## Band gap, density and mean nearest-neighbour distance for a set of crystals that contain tellurium

The table lists the band gap, density and mean nearest-neighbour distance of 9 crystals that contain tellurium, calculated with r2SCAN0 in the unnamed code. The mean atomic masses listed are formula-based values, not calculation results.

\begin{tabular}{lrrrrr}
\hline
crystal & structure & band gap (eV) & mean atomic mass (u) & density (g/cm³) & mean nearest-neighbour distance (Å) \\
\hline
GeSn4Te5 & R-3m & 0.8 & 118.5 & 6.38 & 3.123 \\
GaAgHg2Te4 & I-42m & 1.4 & 136.1 & 6.96 & 2.695 \\
GePb4Te5 & R-3m & 1.7 & 153.9 & 7.80 & 3.181 \\
Zn2GaAgTe4 & I-42m & 2.6 & 102.3 & 5.78 & 2.645 \\
Mg2Cd2TeS3 & Cm & 2.8 & 62.2 & 3.96 & 2.513 \\
Mg2Cd2Te3S & Cm & 3.0 & 86.0 & 4.60 & 2.646 \\
MgCdTeS & Cm & 3.1 & 74.1 & 4.34 & 2.562 \\
MgCdTe2 & Cm & 3.3 & 98.0 & 4.77 & 2.796 \\
LiAlTe2 & I-42d & 4.0 & 72.3 & 4.03 & 2.651 \\
\hline
\end{tabular}

The ranking by density coincides with the ranking by mean atomic mass without exception. These calculations do not establish whether all of these crystals can be synthesised. Some are known only as computed structures.